This section reports calculated formation energy and density of states near the Fermi level for 11 crystals of two elements. All values were obtained with PBEsol as implemented in VASP.

```
crystal            formation energy (eV/atom)  DOS within 0.2 eV of the Fermi level (states/eV per atom)
AlCu3 (Fm-3m)                         −0.1800                                                      0.264
MnS2 (Pnnm)                           −0.6994                                                      0.270
Al3Co (Imm2)                          −0.2370                                                      0.344
NiGe2 (CdI2 type)                     −0.0792                                                      0.356
AlGa (Cmmm)                            0.0165                                                      0.390
Re2Si (I4/mmm)                        −0.2690                                                      0.406
YAu3 (Cu3Au type)                     −0.5393                                                      0.530
MnNi (P4/mmm)                         −0.0890                                                      0.757
Co6Cu (R-3m)                           0.0458                                                      0.984
NbAl2 (fluorite)                       0.4820                                                      1.102
LiO (rock salt)                       −0.9791                                                      1.234
```

Of the crystals in the table, NbAl2 has the highest formation energy at 0.4820 eV/atom, and LiO the lowest at −0.9791 eV/atom. For the crystals listed, the formation energy gives no reliable indication of the density of states near the Fermi level. Among the crystals in the table, 4 contain aluminium. Their mean formation energy is 0.0204 eV/atom, while that of the rest is −0.3727 eV/atom.